The table lists elastic constant C11, maximum zone-centre phonon frequency without LO shift and Young's modulus for 18 crystals of space group R3m, calculated with PET-OMAD-S in UPET.

```
crystal       C11 (GPa)  max. phonon at Γ, no LO shift (cm⁻¹)  Young's modulus (GPa)
ZrVWC2           402.02                                 673.7                 279.31
Ga4In3N7         257.36                                 681.1                 181.80
ZnBeS2           145.57                                 577.5                 112.38
TiAl2Cu          135.01                                 324.0                 100.01
Si4Ge4SnC        117.85                                 728.0                  93.33
Ga7SbAs6         112.84                                 262.9                  89.18
Si5Sn3           109.34                                 456.5                  77.57
LuYBiAs           91.40                                 167.5                  73.25
Al4In3Sb4As3      88.80                                 348.7                  64.52
CdSnP2            96.81                                 332.6                  59.82
SnPb4Te4Se        69.99                                 137.5                  52.56
CdCu4S5          105.14                                 327.2                  48.15
Mg2Sn2As3         74.73                                 207.2                  47.74
ZnCuSe2           94.04                                 215.4                  44.37
Zn2CdHgTe4        67.67                                 184.4                  43.86
CdHg4S5           79.33                                 284.3                  38.43
Mg4TeSeS2         69.84                                 364.9                  37.72
ZnHgAsBr          66.94                                 250.9                  35.48
```

Of all entries, ZrVWC2 has the highest elastic constant C11, 402.02 GPa, and ZnHgAsBr the lowest, 66.94 GPa. As a rule, where the elastic constant C11 is higher, the Young's modulus is higher too. Compare CdCu4S5 with LuYBiAs: the elastic constant C11 of CdCu4S5 is higher at 105.14 GPa (against 91.40 GPa), but its Young's modulus of 48.15 GPa is lower than the 73.25 GPa of LuYBiAs.